# Mean nearest-neighbour distance, elastic constant C33 and maximum zone-centre phonon frequency without LO shift for a set of crystals of space group P-6m2

The mean nearest-neighbour distance, elastic constant C33 and maximum zone-centre phonon frequency without LO shift of 6 crystals of space group P-6m2 are given in the table below. None of these values is measured: each was calculated with PBE+D3(BJ) in VASP.

```
crystal	mean nearest-neighbour distance (Å)	C33 (GPa)	max. phonon at Γ, no LO shift (cm⁻¹)
MoTeSe	2.63	69	336.2
TiTaSe4	2.58	64	312.5
WMoP2Cl2	2.49	69	339.3
WSeS	2.47	68	426.6
ReSeS	2.47	72	343.1
WMoS2O2	2.23	62	663.1
```

Broadly speaking, the maximum zone-centre phonon frequency without LO shift falls as the mean nearest-neighbour distance rises, though there are some exceptions. MoTeSe and TiTaSe4 are a case where the tendency fails, since MoTeSe has the larger mean nearest-neighbour distance (2.63 Å compared with 2.58 Å) but a maximum zone-centre phonon frequency without LO shift that is higher (336.2 cm⁻¹ compared with 312.5 cm⁻¹). Of the crystals in the table, MoTeSe has the largest mean nearest-neighbour distance (2.63 Å) and WMoS2O2 has the smallest mean nearest-neighbour distance (2.23 Å).